# Computed minimum direct gaps for a set of crystals of space group I-4

The table holds minimum direct gaps for 20 crystals of space group I-4. The values come from PBE0@PBE calculations run in GPAW. Relaxation of the structures was done first, with r2SCAN. No calculation lies behind the mean atomic mass. The formula fixes it.

| crystal | minimum direct gap (eV) | mean atomic mass (u) |
|---|---|---|
| BAsO4 | 7.97 | 25 |
| Hf2SiGeO8 | 7.52 | 49 |
| NaLaHfSnO6 | 6.97 | 56 |
| SrCaTaGaO6 | 6.83 | 47 |
| BaCaZrHfO6 | 6.43 | 54 |
| SnSiO4 | 6.18 | 35 |
| Al2CdS4 | 4.63 | 42 |
| Zn4SiSnO8 | 4.39 | 38 |
| YAlGa2N4 | 4.37 | 39 |
| InPS4 | 4.36 | 46 |
| Na2HgI4 | 3.95 | 108 |
| Al2GaInN4 | 3.93 | 37 |
| Li2HgI4 | 3.77 | 103 |
| Ga2HgS4 | 3.29 | 67 |
| YGa2InN4 | 3.20 | 50 |
| Ag2HgI4 | 2.92 | 132 |
| Ga2HgSe4 | 2.45 | 94 |
| ZnAg2SnS4 | 2.32 | 66 |
| Ga2HgTe4 | 1.97 | 121 |
| Cd5Te4Se | 1.95 | 115 |

On the whole, as mean atomic mass rises, minimum direct gap falls, with some departures. The tendency fails for NaLaHfSnO6 and Al2GaInN4. Although NaLaHfSnO6 has the higher mean atomic mass (56 u against 37 u), its minimum direct gap is larger (6.97 eV against 3.93 eV). Down the group, minimum direct gap falls at each step: Ga2HgS4 3.29 eV, Ga2HgSe4 2.45 eV, Ga2HgTe4 1.97 eV. Mean minimum direct gap: 6.61 eV for the 7 crystals that contain oxygen, 3.32 eV for the rest.